The following 11 crystals that contain tellurium are shown with density, mean nearest-neighbour distance and formation energy. The calculations used PET-OMat-S and were run in UPET 0.3.1. Unlike the other values, the mean atomic mass follows directly from the formula.

```
crystal	structure	density (g/cm³)	mean nearest-neighbour distance (Å)	formation energy (eV/atom)	mean atomic mass (u)
Sc2GeTe2Se2	C2	5.05	2.6894	-0.9768	82.24
Cd2TeSe	Pmn2_1	5.43	2.7322	-0.5309	107.85
Pb3TeSe2	P-3m1	7.90	3.1460	-0.5111	151.19
Cd6TeSe3S2	P2	5.82	2.6655	-0.4860	91.92
Cd3Te2Se	C222	6.13	2.8106	-0.4063	111.90
CdSn2Pb3Te6	Cmmm	7.16	3.1566	-0.3455	144.75
Ge6TeSe5	C2/m	5.49	2.7118	-0.1840	79.85
Ge2SnTe3	Cm	5.90	2.8788	-0.1569	107.80
ZnNiTe2	P-3m1	7.49	2.7015	-0.0960	94.82
TaNbTe5	Pm	5.97	2.7139	-0.0304	130.27
CuAsTe2	P-4m2	5.66	2.6700	0.0703	98.42
```

The mean nearest-neighbour distance and the mean atomic mass tend to go together. A larger mean nearest-neighbour distance usually comes with a higher mean atomic mass. Compare Ge6TeSe5 and CuAsTe2. The mean nearest-neighbour distance is larger for Ge6TeSe5 (2.7118 Å) than for CuAsTe2 (2.6700 Å). The mean atomic mass is lower for Ge6TeSe5 (79.85 u) than for CuAsTe2 (98.42 u). Ge6TeSe5 and TaNbTe5 have nearly the same mean nearest-neighbour distance, 2.7118 Å and 2.7139 Å. Their mean atomic mass differs clearly, 79.85 u against 130.27 u.